The table below holds 15 crystals that contain tin. Its columns give the minimum direct gaps. The values come from calculations with HSE06@PBE in GPAW 26.7.0. These calculations use structures that were relaxed with rev-vdW-DF2. The mean atomic mass follows from the formula, not from the calculations.

| crystal | mean atomic mass (u) | minimum direct gap (eV) |
|---|---|---|
| Sn2S3O12 (R-3) | 30.9 | 4.240 |
| MgSn2Se3 (P4/nmm) | 83.1 | 1.087 |
| CdSnO2 (Pm) | 65.8 | 2.584 |
| GeSnO2 (Aem2) | 55.8 | 2.944 |
| Sn2PF (Pmn2_1) | 71.8 | 1.320 |
| Sn2PbO3 (Pmmn) | 82.1 | 2.775 |
| SnPb3O4 (Pm) | 100.5 | 2.464 |
| Ge7SnSe6S2 (Pm) | 72.8 | 1.343 |
| ZnSn7Se8 (Cm) | 95.5 | 0.720 |
| MgSnO2 (P4/nmm) | 43.8 | 2.781 |
| ZnSn7S8 (Cm) | 72.1 | 1.248 |
| GeSnBi4Te8 (C2/m) | 146.3 | 0.678 |
| ZnSn7O8 (Cm) | 64.0 | 1.309 |
| Sn8Te2Se3S3 (Pm) | 96.1 | 0.921 |
| Sn2O3 (Cmcm) | 57.1 | 2.800 |

A higher mean atomic mass usually means a smaller minimum direct gap in this table. The link is a tendency, not an exact one. Sn2PbO3 and ZnSn7O8 do not fit the tendency. Sn2PbO3 has a higher mean atomic mass (82.1 u, against 64.0 u for ZnSn7O8). Its minimum direct gap is larger all the same (2.775 eV, against 1.309 eV). Likewise, compare SnPb3O4 with ZnSn7S8. The mean atomic mass of SnPb3O4 is 100.5 u, and that of ZnSn7S8 is 72.1 u. The higher mean atomic mass belongs to SnPb3O4. The minimum direct gap of SnPb3O4 is nevertheless larger, with 2.464 eV against 1.248 eV. The series ZnSn7O8 1.309 eV, ZnSn7S8 1.248 eV, ZnSn7Se8 0.720 eV replaces one element by the next one down its group. The minimum direct gap goes down every time.